Calculations with PBEsol, run in VASP, gave the band gap, effective hole mass, effective electron mass and mean nearest-neighbour distance of 12 crystals of space group Pc, which are listed in the table.

```
crystal      band gap (eV)  hole mass (mₑ)  electron mass (mₑ)  mean nearest-neighbour distance (Å)
ScNbO4                2.67             3.5               1.613                                 1.98
Li2GeSnN2O2           2.23             1.0               0.337                                 1.87
TaSbO4                2.07             0.8               1.390                                 1.98
BaHg2Si2S7            1.86             1.8               0.422                                 2.28
ZnCd2WN4              1.45             1.3               0.742                                 1.99
Zn2SiGeP4             0.96             0.3               0.427                                 2.28
BeAg2SiO4             0.95             2.7               0.433                                 1.81
Ga4As3P               0.72             0.1               0.047                                 2.40
ZnCd2HgS4             0.66             0.2               0.085                                 2.42
ZnCd3Se4              0.61             0.2               0.062                                 2.54
AlGaAg2Te4            0.55             0.2               0.068                                 2.66
AlGaAg2O4             0.46             3.3               0.290                                 1.92
```

The effective electron mass ranged from 0.047 mₑ for Ga4As3P to 1.613 mₑ for ScNbO4, so these two crystals had the smallest and the largest effective electron mass in the set. On the whole, the effective electron mass was larger where the band gap was larger, although the tendency was not strict. Comparing Ga4As3P with AlGaAg2O4 went against the tendency: the band gap of Ga4As3P was larger (0.72 eV against 0.46 eV), yet its effective electron mass was smaller (0.047 mₑ against 0.290 mₑ). We compared the 5 crystals that contain oxygen with the rest: their mean effective electron mass was 0.813 mₑ, compared with 0.265 mₑ for the others.